**Calculated minimum direct gaps of crystals that contain indium**

For 18 crystals that contain indium, the minimum direct gaps were calculated with PBE in FLEUR MaX-R8.1. The values are collected in the following table. All calculations start from structures relaxed beforehand with PBE+D3(BJ). The column with the mean atomic mass is derived from the formula and not from any calculation.

| crystal | structure | mean atomic mass (u) | minimum direct gap (eV) |
|---|---|---|---|
| LiInNCl | R3m | 42.80 | 1.090 |
| AlInS3 | Cm | 47.60 | 1.939 |
| GaInS2 | P-6m2 | 62.17 | 0.990 |
| GaInS2 | R3m | 62.17 | 0.935 |
| InS | R3m | 73.44 | 0.737 |
| InCuBr4 | C2/m | 83.00 | 0.425 |
| In2SeS | P-6m2 | 85.17 | 0.531 |
| In2SeS | R3m | 85.17 | 0.502 |
| In2SeS | P-3m1 | 85.17 | 0.562 |
| GaIn3Se3S | P3m1 | 85.39 | 0.450 |
| GaInSe2 | P-6m2 | 85.62 | 0.417 |
| GaInSe2 | P6_3mc | 85.62 | 0.428 |
| GaInSe2 | R3m | 85.62 | 0.343 |
| ScInTeSe2 | R3m | 89.06 | 0.796 |
| GaIn2Se3 | C2/m | 89.38 | 1.044 |
| InSe | P6_3/mmc | 96.90 | 0.370 |
| InSe | P-6m2 | 96.90 | 0.292 |
| InTe | P-6m2 | 121.21 | 0.216 |

- Of all entries, AlInS3 shows the largest minimum direct gap and InTe the smallest, with values of 1.939 eV and 0.216 eV.
- In general, a higher mean atomic mass goes with a smaller minimum direct gap, although the trend is not strict.
- The comparison of GaIn2Se3 with InCuBr4 departs from the trend: the mean atomic mass is 89.38 u for GaIn2Se3 and 83.00 u for InCuBr4, but the minimum direct gap is 1.044 eV and 0.425 eV, so GaIn2Se3 has the larger value.
- The mean minimum direct gap is 0.521 eV among the 11 crystals that contain selenium and 0.905 eV among the others.